**Calculated density, lattice parameter b, mean nearest-neighbour distance and band gap of crystals of space group Pm that contain tellurium**

This table holds calculated values of the density, lattice parameter b, mean nearest-neighbour distance and band gap for 14 crystals of space group Pm that contain tellurium. All calculations used r2SCAN+D3(BJ) and were run in the unnamed plane-wave code.

| crystal | density (g/cm³) | b (Å) | mean nearest-neighbour distance (Å) | band gap (eV) |
|---|---|---|---|---|
| Mg4TeS3 | 2.705 | 4.15 | 2.48 | 2.74 |
| Mg3CdTe4 | 4.304 | 4.57 | 2.79 | 2.45 |
| VMo3Te2S6 | 5.478 | 3.22 | 2.44 | 0.00 |
| Cd4Te2SeS | 5.554 | 4.42 | 2.64 | 0.59 |
| Zn3CdTe4 | 5.740 | 4.35 | 2.65 | 1.57 |
| Al2Bi2Te3S3 | 5.903 | 3.88 | 2.62 | 0.68 |
| Bi2Sb2Te3S3 | 6.364 | 4.14 | 2.78 | 0.25 |
| Ga2Bi2Te3S3 | 6.420 | 3.93 | 2.65 | 0.24 |
| In2Bi2Te3S3 | 6.470 | 4.07 | 2.75 | 0.71 |
| BiSb3Te6 | 6.669 | 4.30 | 3.01 | 0.40 |
| Bi2Sb2Te5Se | 6.950 | 4.29 | 3.03 | 0.40 |
| HfTiTe6 | 7.320 | 3.83 | 2.84 | 0.00 |
| TiW3Te4S4 | 7.701 | 3.28 | 2.52 | 0.00 |
| W3MoTe4S4 | 7.929 | 3.29 | 2.52 | 0.00 |

The lattice parameter b ranges from 3.22 Å for VMo3Te2S6 to 4.57 Å for Mg3CdTe4. The lattice parameter b and the band gap broadly follow each other in this table: where one is larger, the other is mostly larger. An example that does not fit is Cd4Te2SeS, whose lattice parameter b (4.42 Å) is larger than that of Mg4TeS3 (4.15 Å), although its band gap (0.59 eV) is smaller than that of Mg4TeS3 (2.74 eV). BiSb3Te6 and In2Bi2Te3S3 are another exception. BiSb3Te6 has the larger lattice parameter b (4.30 Å against 4.07 Å), yet its band gap is smaller than that of In2Bi2Te3S3 (0.40 eV against 0.71 eV). The mean lattice parameter b is 4.45 Å among the 3 crystals that contain cadmium and 3.85 Å among all others. For Al2Bi2Te3S3 3.88 Å, Ga2Bi2Te3S3 3.93 Å, In2Bi2Te3S3 4.07 Å, where one element moves down a group, the lattice parameter b rises at every step.

Calculations of this kind do not show whether all of these crystals can be made, and some of them exist only on paper.